## Gap between filled and empty levels and maximum shift of a host atom of point defects in crystals that contain silicon

We ran r2SCAN calculations in the unnamed code for 15 point defects in crystals that contain silicon. The table shows the resulting gap between filled and empty levels and maximum shift of a host atom.

```
crystal     crystal structure                                                                      defect  gap between filled and empty levels (eV)  max. shift of a host atom (Å)
Si2GeN4                    P1                                  Si vacancy (site 8 of 8), cell of 27 atoms                                      0.67                            0.3
SiGe                     P2_1                                            H interstitial, cell of 33 atoms                                      0.00                            0.5
SiO2                   P6_322                                           Cu interstitial, cell of 37 atoms                                      0.85                            0.4
SiGe3Sn2N8                R3m                                            H interstitial, cell of 29 atoms                                      0.00                            0.4
Si3Ge4Sn                P-43m                                         Si-on-Ge antisite, cell of 32 atoms                                      0.50                            0.0
Si2N2O                 Cmc2_1                                           Si interstitial, cell of 41 atoms                                      2.70                            0.6
SiC                  wurtzite                                                 C vacancy, cell of 47 atoms                                      0.00                            0.1
InCuSiSe4                 I-4                                         In-on-Cu antisite, cell of 35 atoms                                      0.78                            0.5
SiGeSnN4                   Pm                           Ge-on-Sn antisite (site 1 of 2), cell of 28 atoms                                      2.20                            0.3
WSi2                   P6_222                                            F interstitial, cell of 28 atoms                                      0.00                            0.5
Si5Ge4Sn                 Imm2                                  Si vacancy (site 4 of 5), cell of 49 atoms                                      0.11                            2.4
Si9Ge                      Cm                                  Si vacancy (site 2 of 9), cell of 29 atoms                                      0.00                            0.2
K2BaSi4                  Ima2                                 Ba vacancy (16-fold site), cell of 27 atoms                                      0.83                            1.0
SnSiO4                   Cmmm  Si-on-Sn antisite, −1% biaxial strain in the (001) plane, cell of 24 atoms                                      2.99                            0.2
Si2Ge3Sn                I-4m2         Si vacancy, +1% biaxial strain in the (001) plane, cell of 53 atoms                                      0.00                            0.3
```

Of the crystals, 3 contain oxygen. Their mean gap between filled and empty levels is 2.18 eV, against 0.42 eV for the others. Knowing the maximum shift of a host atom of a crystal here does not tell much about its gap between filled and empty levels.